Calculated volume per atom and density of crystals of two elements

This page collects calculated volume per atom and density for 10 crystals of two elements. The calculations used PBE as implemented in VASP 6.6.1.

| crystal | structure | volume per atom (Å³) | density (g/cm³) |
|---|---|---|---|
| Na3S2 | P-3m1 | 23.29 | 1.9 |
| Si2B3 | P1 | 9.60 | 3.1 |
| Sr3Cl2 | R-3c | 35.83 | 3.1 |
| SiGe3 | I-42d | 22.86 | 4.5 |
| TiO | C2/m | 10.86 | 4.9 |
| GaO | zinc blende | 14.40 | 4.9 |
| Cu4Sn | Pm-3m | 22.22 | 5.6 |
| ZrSb3 | P6_3/mmc | 25.41 | 7.5 |
| CdHg | Cmmm | 25.09 | 10.4 |
| ErOs | rock salt | 21.54 | 13.8 |

The density and the volume per atom show no clear relation in this table. The density of a crystal follows from two numbers: mean atomic mass and volume per atom. Mass in u over volume in Å³, times 1.6605, gives density in g/cm³. PBE typically overestimates volumes by a small amount, so the densities it gives are slightly underestimated.